**Computed mean nearest-neighbour distance and minimum direct gap of crystals that contain yttrium**

This table collects calculated mean nearest-neighbour distance and minimum direct gap for 11 crystals that contain yttrium. The calculations used r2SCAN+D3(BJ) and were carried out in the unnamed code.

```
crystal            mean nearest-neighbour distance (Å)  minimum direct gap (eV)
LaYAl2O6 (I-42m)                                1.9932                      4.2
KYS2 (R-3m)                                     2.8562                      3.4
Y3Sc4AlN8 (Pmmm)                                2.2324                      0.5
YGa3O6 (R3)                                     1.9580                      4.0
YSc2InN4 (I4/mmm)                               2.3019                      1.1
YAl3O6 (R3)                                     1.8978                      5.9
LaYO3 (P-6m2)                                   2.3332                      2.6
Y2ReO5 (P4/n)                                   2.0325                      1.2
YIn4N5 (C2/m)                                   2.2954                      1.0
LaYAl2O6 (R32)                                  1.9829                      5.1
Y2Zr2O7 (Fd-3m)                                 2.1291                      3.4
```

The largest and smallest values of minimum direct gap are found for YAl3O6 (5.9 eV) and Y3Sc4AlN8 (0.5 eV) respectively. Crystals with a larger minimum direct gap tend to have a smaller mean nearest-neighbour distance, though not without exception.

The tendency does not hold for KYS2 and Y3Sc4AlN8. Although KYS2 has a larger minimum direct gap (3.4 eV against 0.5 eV), its mean nearest-neighbour distance is larger (2.8562 Å against 2.2324 Å). Of the crystals listed, 3 contain nitrogen. Their mean minimum direct gap is 0.9 eV, while the others average 3.7 eV.